The elastic constant C33 and Poisson's ratio of crystals that contain tantalum

For 11 crystals that contain tantalum, the elastic constant C33 and Poisson's ratio were calculated with MACE-MPA-0 using MACE, and the results are collected in the following table.

```
crystal	structure	C33 (GPa)	Poisson's ratio
TaNbC2	P3m1	457	0.3053
Ta3V3N4	P4mm	347	0.3168
TaNbCrC3	P3m1	498	0.2708
Ta2B	CdI2 type	393	0.3749
HfTaGe2	P4/mmm	303	0.3317
YTaN2	P6_3/mmc	458	0.2593
TaVW2	P4/mmm	444	0.3564
NaTaNbAgO6	R3	81	0.3339
Ta2WN3	P3	398	0.3823
Ta2VN3	P-62m	669	0.4453
TaNbGa2O8	I-4m2	421	0.3490
```

The Poisson's ratio and the elastic constant C33 do not appear to be related in any consistent way for these crystals. For the 3 crystals that contain vanadium, the Poisson's ratio averages 0.3728. The remaining entries average 0.3259. Some of these crystals exist only on paper, and calculations of this kind do not reveal whether they can be made.